**Crystals that contain indium and their formation energy and volume per atom**

Below are 9 crystals that contain indium. The columns give their formation energy and volume per atom. These values come from PET-MAD-S 1.6 calculations in UPET. The column for mean atomic mass needs no calculation. It follows directly from the formula. Not all of these crystals are known to be makeable. Calculations like these cannot decide that. Some exist only on paper.

\begin{tabular}{lrrrr}
\hline
crystal & structure & mean atomic mass (u) & formation energy (eV/atom) & volume per atom (Å³) \\
\hline
In2BN3 & Cmc2\_1 & 47.08 & -0.30 & 11.319 \\
In4As2PN & R3m & 81.76 & -0.15 & 24.224 \\
GaIn3AsN3 & Pm & 66.39 & -0.05 & 16.973 \\
Al3In5N8 & Cmm2 & 47.94 & -0.63 & 13.438 \\
Li2InRh & F-43m & 57.90 & -0.42 & 15.338 \\
InAu2Bi & P-6m2 & 179.44 & -0.12 & 23.913 \\
AlGa2InSb3As & Pm & 90.18 & -0.24 & 28.920 \\
In3Bi & Fm-3m & 138.36 & 0.05 & 28.053 \\
AlIn3N4 & P-43m & 53.43 & -0.46 & 14.113 \\
\hline
\end{tabular}

Crystals with a higher formation energy mostly have a higher mean atomic mass as well. This is a tendency, not a strict rule. An exception: In2BN3 has a formation energy of −0.30 eV/atom, above the −0.46 eV/atom of AlIn3N4. Its mean atomic mass, 47.08 u, is lower than the 53.43 u of AlIn3N4. Another exception follows from GaIn3AsN3 and AlGa2InSb3As. For GaIn3AsN3, the formation energy is −0.05 eV/atom. For AlGa2InSb3As, it is −0.24 eV/atom. So GaIn3AsN3 has the higher formation energy. The mean atomic mass of GaIn3AsN3, however, is lower: 66.39 u against 90.18 u. Of all crystals here, In3Bi has the highest formation energy. Its value is 0.05 eV/atom. The lowest formation energy is that of Al3In5N8, at −0.63 eV/atom. Among the crystals here, 3 contain aluminium. For these, the formation energy averages −0.44 eV/atom. For all others it averages −0.16 eV/atom.